Comparing substitution energy and density of states near the Fermi level among selenium-doped crystals that contain nitrogen

The following table gives calculated values for the substitution energy and density of states near the Fermi level of 13 selenium-doped crystals that contain nitrogen. The calculations were carried out in VASP with PBEsol.

| crystal | crystal structure | defect | substitution energy (eV) | DOS within 0.4 eV of the Fermi level (states/eV per atom) |
|---|---|---|---|---|
| GaIn2AsN2 | Imm2 | Se-doped, cell of 30 atoms | -0.91 | 0.13 |
| Al3Ga4BAs4N4 | P3m1 | Se-doped, cell of 32 atoms | -0.81 | 0.11 |
| In3AsPN | P3m1 | Se-doped, cell of 24 atoms | -0.56 | 0.12 |
| Ga3AsPN | P3m1 | Se-doped, cell of 24 atoms | -0.44 | 0.09 |
| Ca4In2N | I4_1/amd | Se-doped, cell of 28 atoms | -0.22 | 0.30 |
| Al4PN3 | P3m1 | Se-doped, cell of 32 atoms | 0.34 | 0.13 |
| Ti2CN | P4/mmm | Se-doped, cell of 32 atoms | 2.82 | 0.35 |
| HfTi2CN2 | I4/mmm | Se-doped, cell of 30 atoms | 3.44 | 0.38 |
| Zr2CN | R-3m | Se-doped, cell of 28 atoms | 3.47 | 0.27 |
| ZrTiCN | R3m | Se-doped, cell of 28 atoms | 3.52 | 0.31 |
| TaWCN | Pmm2 | Se-doped, cell of 32 atoms | 3.67 | 0.13 |
| NbMo3CN3 | P3m1 | Se-doped, cell of 32 atoms | 3.93 | 0.40 |
| ZrHfN2 | P4/mmm | Se-doped, cell of 32 atoms | 4.82 | 0.31 |

Among these crystals, the substitution energy is highest for Se-doped ZrHfN2 and lowest for Se-doped GaIn2AsN2, with values of 4.82 eV and -0.91 eV respectively. Broadly speaking, the density of states near the Fermi level increases with the substitution energy in this set, so that a higher substitution energy generally means a higher density of states near the Fermi level. Not every crystal fits this picture. For Se-doped TaWCN the substitution energy is 3.67 eV, which is higher than the 2.82 eV of Se-doped Ti2CN, but for Se-doped Ti2CN the density of states near the Fermi level is 0.35 states/eV per atom, and that of Se-doped TaWCN, 0.13 states/eV per atom, is lower. Another exception is found when Se-doped Ga3AsPN is compared with Se-doped GaIn2AsN2. The substitution energy of Se-doped Ga3AsPN is higher, at -0.44 eV compared with -0.91 eV for Se-doped GaIn2AsN2, but its density of states near the Fermi level of 0.09 states/eV per atom is lower than the value of 0.13 states/eV per atom for Se-doped GaIn2AsN2. Of the crystals in the table, 4 contain arsenic. Their mean substitution energy is -0.68 eV, whereas the remaining crystals have a mean of 2.87 eV.